### Effective electron mass and band gap of crystals that contain hafnium

We calculated effective electron mass and band gap for 11 crystals that contain hafnium. The method was optB88-vdW, and the program was CP2K. Before these calculations, the structures had been relaxed with PBEsol. The mean atomic mass is not a result of the calculations. It follows from the formula.

```
crystal	structure	electron mass (mₑ)	mean atomic mass (u)	band gap (eV)
HfSi4C5	P3m1	0.65	35	1.1
Zr3HfO8	Cmmm	0.85	48	3.4
Hf4SeS7	R3m	0.28	85	0.5
ZrHfO4	I4_1/a	0.84	56	4.4
HfO2	P4_2/nmc	0.90	70	4.8
ZrHfO4	I-4m2	0.65	56	4.2
HfSiC2	P6_3mc	0.32	58	1.1
Zr3HfO8	I-42m	0.82	48	4.3
SrSc2HfO6	Imm2	1.41	45	3.9
Rb4HfSe4	P-43m	0.38	93	2.5
ZrHf3O8	I-42m	0.87	63	4.6
```

HfO2 has the largest band gap in the table, at 4.8 eV. Hf4SeS7 has the smallest, at 0.5 eV. As a tendency, a larger effective electron mass goes with a larger band gap. SrSc2HfO6 and ZrHfO4 (I4_1/a) go against the tendency. The effective electron mass is larger for SrSc2HfO6, at 1.41 mₑ against 0.84 mₑ. Its band gap is still smaller, at 3.9 eV against 4.4 eV.